### Crystals with the rock-salt structure: density and mean nearest-neighbour distance

Calculations with PBE+SOC in the unnamed plane-wave code gave the density and mean nearest-neighbour distance of the 15 crystals with the rock-salt structure listed here. Unlike the other columns, the mean atomic mass was obtained from the formula alone.

```json
[
  {"crystal": "ScN", "density (g/cm³)": 4.27, "mean nearest-neighbour distance (Å)": 2.2557, "mean atomic mass (u)": 29.5},
  {"crystal": "TiC", "density (g/cm³)": 4.89, "mean nearest-neighbour distance (Å)": 2.1663, "mean atomic mass (u)": 29.9},
  {"crystal": "TlCl", "density (g/cm³)": 5.76, "mean nearest-neighbour distance (Å)": 3.2569, "mean atomic mass (u)": 119.9},
  {"crystal": "TlBr", "density (g/cm³)": 6.14, "mean nearest-neighbour distance (Å)": 3.3758, "mean atomic mass (u)": 142.1},
  {"crystal": "TlI", "density (g/cm³)": 6.16, "mean nearest-neighbour distance (Å)": 3.5481, "mean atomic mass (u)": 165.6},
  {"crystal": "NbC", "density (g/cm³)": 7.73, "mean nearest-neighbour distance (Å)": 2.2424, "mean atomic mass (u)": 52.5},
  {"crystal": "YbS", "density (g/cm³)": 7.96, "mean nearest-neighbour distance (Å)": 2.7757, "mean atomic mass (u)": 102.6},
  {"crystal": "YbTe", "density (g/cm³)": 8.12, "mean nearest-neighbour distance (Å)": 3.1324, "mean atomic mass (u)": 150.3},
  {"crystal": "NbN", "density (g/cm³)": 8.22, "mean nearest-neighbour distance (Å)": 2.2108, "mean atomic mass (u)": 53.5},
  {"crystal": "YbSe", "density (g/cm³)": 8.47, "mean nearest-neighbour distance (Å)": 2.9122, "mean atomic mass (u)": 126.0},
  {"crystal": "MoN", "density (g/cm³)": 8.96, "mean nearest-neighbour distance (Å)": 2.1681, "mean atomic mass (u)": 55.0},
  {"crystal": "YbO", "density (g/cm³)": 11.32, "mean nearest-neighbour distance (Å)": 2.4022, "mean atomic mass (u)": 94.5},
  {"crystal": "HfC", "density (g/cm³)": 12.61, "mean nearest-neighbour distance (Å)": 2.3234, "mean atomic mass (u)": 95.3},
  {"crystal": "HfN", "density (g/cm³)": 13.61, "mean nearest-neighbour distance (Å)": 2.2730, "mean atomic mass (u)": 96.2},
  {"crystal": "TaC", "density (g/cm³)": 14.31, "mean nearest-neighbour distance (Å)": 2.2369, "mean atomic mass (u)": 96.5}
]
```

At 3.5481 Å, TlI showed the largest mean nearest-neighbour distance of the table. TiC showed the smallest mean nearest-neighbour distance, at 2.1663 Å. Crystals with a higher mean atomic mass mostly had a larger mean nearest-neighbour distance as well. Against this tendency, the mean nearest-neighbour distance of MoN (2.1681 Å) was smaller than that of ScN (2.2557 Å), even though its mean atomic mass was higher (55.0 u against 29.5 u). For TlCl 3.2569 Å, TlBr 3.3758 Å, TlI 3.5481 Å, in which one element moved down its group, the mean nearest-neighbour distance went up at every step.